For 13 hafnium-doped crystals, we calculated density of states near the Fermi level, distance to the site's neighbours and substitution energy with PBEsol in the unnamed plane-wave code. The results are in the table.

```
crystal,crystal structure,defect,DOS within 0.4 eV of the Fermi level (states/eV per atom),mean distance to neighbours (Å),substitution energy (eV)
Ba5Ga5Sn,P-6m2,"Hf-doped, cell of 33 atoms",0.46,3.315,1.806
Pa3Sb4,I-43d,"Hf-doped, cell of 28 atoms",2.03,3.050,0.464
Ta2Si,I4/mcm,"Hf-doped, cell of 24 atoms",0.58,3.022,-0.236
ZrNi2Si2,I4/mmm,"Hf-doped, cell of 25 atoms",0.60,2.958,0.348
Ti2Pd,I4/mmm,"Hf-doped, cell of 27 atoms",0.76,2.950,0.090
TiAl,P4/mmm,"Hf-doped, cell of 32 atoms",0.89,2.860,0.190
ThTiB4,Cmmm,"Hf-doped, cell of 24 atoms",0.30,2.825,0.203
TaNbAl6,Cmmm,"Hf-doped, −0.75% biaxial strain in the (010) plane, cell of 32 atoms",0.20,2.824,0.222
TiPt3,P6_3/mmc,"Hf-doped, cell of 32 atoms",0.50,2.788,-0.739
TiIr3,Cu3Au type,"Hf-doped, cell of 32 atoms",0.73,2.757,-0.060
Ta2Ni3,P4/nmm,"Hf-doped, cell of 40 atoms",0.51,2.628,-0.396
MoP,WC type,"Hf-doped, cell of 36 atoms",0.42,2.504,-0.608
Zr5Al2C3,R-3m,"Hf-doped, cell of 30 atoms",0.35,2.251,-0.034
```

Crystals with a higher substitution energy mostly have a larger distance to the site's neighbours as well. The trend fails for Hf-doped TaNbAl6 and Hf-doped Ta2Si. Hf-doped TaNbAl6 has the higher substitution energy of the two, 0.222 eV against -0.236 eV. Still, its distance to the site's neighbours is smaller, at 2.824 Å against 3.022 Å. Hf-doped Zr5Al2C3 and Hf-doped TiPt3 are also an exception. Hf-doped Zr5Al2C3 has the higher substitution energy (-0.034 eV against -0.739 eV), but its distance to the site's neighbours is smaller: 2.251 Å against 2.788 Å. The defects are neutral. Their energies are for atoms exchanged with the pure elements.